# Fermi velocity and volume per atom for a set of crystals of two elements

The following 10 crystals of two elements were calculated with PBE in VASP, and the table gives their Fermi velocity and volume per atom. The calculated densities are expected to be slightly low, since PBE usually gives slightly larger volumes than measured.

| crystal | structure | mean Fermi velocity (×10⁵ m/s) | volume per atom (Å³) |
|---|---|---|---|
| LuMg3 | Cu3Au type | 5.3 | 24.555 |
| LaO | rock salt | 6.8 | 17.166 |
| TiC | WC type | 2.6 | 10.823 |
| CeS | rock salt | 1.2 | 22.918 |
| Ta2W | P-3m1 | 4.7 | 17.454 |
| Ga2Ag | R-3m | 11.1 | 18.275 |
| MnSn | P4/mmm | 5.0 | 18.710 |
| NbAu | P4/mmm | 5.2 | 18.019 |
| WS3 | ReO3 type | 5.1 | 25.669 |
| TiNi | P2_1/m | 2.0 | 13.803 |

No clear dependence of the Fermi velocity on the volume per atom can be read from the table. Ga2Ag has the highest Fermi velocity in this set (11.1 ×10⁵ m/s). The lowest value is that of CeS (1.2 ×10⁵ m/s).